We calculated the band gap and lattice parameter a of 9 crystals of space group Fd-3m that contain oxygen with r2SCAN, running the unnamed code, and the values are set out in the table below.

```
crystal,band gap (eV),a (Å)
AgNbO3,1.328,10.42
Y2Zr2O7,3.403,10.49
La2Hf2O7,4.757,10.77
CsSe2O6,0.000,9.80
Ni3O4,0.000,8.03
NaTe2O6,0.000,10.36
Lu2Hf2O7,3.191,10.36
La2Ti2O7,3.272,10.43
La2Zr2O7,4.560,10.81
```

In most cases, a crystal with a larger band gap than another also had a larger lattice parameter a. One exception was La2Hf2O7: its band gap was larger than that of La2Zr2O7 (4.757 eV against 4.560 eV), yet its lattice parameter a, 10.77 Å, was smaller than the 10.81 Å of La2Zr2O7. Splitting the table into the 3 crystals that contain lanthanum and the rest gave mean values of the band gap of 4.196 eV and 1.320 eV, respectively. The series La2Ti2O7 3.272 eV, La2Zr2O7 4.560 eV, La2Hf2O7 4.757 eV showed a steady rise of the band gap as one element was replaced by the next one down its group.